# Platinum vacancies in crystals that contain platinum: defect formation energy, outward shift of the neighbours and maximum shift of a host atom

Below are 10 platinum vacancies in crystals that contain platinum with their defect formation energy, outward shift of the neighbours and maximum shift of a host atom, all computed with r2SCAN using VASP.

```
crystal,crystal structure,defect,defect formation energy (eV),mean outward shift of neighbours (Å),max. shift of a host atom (Å)
BaPtSb,P-6m2,"Pt vacancy, cell of 23 atoms",1.18,0.03,0.03
Al2Pt,antifluorite,"Pt vacancy, cell of 47 atoms",0.97,0.01,0.04
In2Pt,antifluorite,"Pt vacancy, cell of 23 atoms",0.40,-0.06,0.06
PtIr7,Cmmm,"Pt vacancy, cell of 31 atoms",1.58,-0.05,0.07
YPtBi,half-Heusler,"Pt vacancy, cell of 23 atoms",1.78,-0.05,0.08
PtRu,P4/mmm,"Pt vacancy, cell of 31 atoms",2.03,-0.06,0.09
NaPt2,cubic Laves,"Pt vacancy, cell of 23 atoms",1.85,0.05,0.10
K2PtC2,P-3m1,"Pt vacancy, cell of 29 atoms",2.12,0.00,0.10
LiMg2Pt,Heusler,"Pt vacancy, cell of 31 atoms",3.10,0.05,0.10
PtRu2,R32,"Pt vacancy, cell of 23 atoms",1.73,-0.05,0.12
```

Sorting by defect formation energy roughly sorts by maximum shift of a host atom as well, with larger maximum shifts of a host atom mostly among crystals of higher defect formation energy. Not every pair fits. Although the defect formation energy of the Pt vacancy in PtRu is higher than that of the Pt vacancy in PtRu2 (2.03 eV, 1.73 eV), its maximum shift of a host atom, 0.09 Å, is smaller than the 0.12 Å of the Pt vacancy in PtRu2. The largest maximum shift of a host atom belongs to the Pt vacancy in PtRu2, at 0.12 Å, and the smallest maximum shift of a host atom to the Pt vacancy in BaPtSb, at 0.03 Å. The energies refer to neutral defects and to atoms taken from or returned to the pure elements.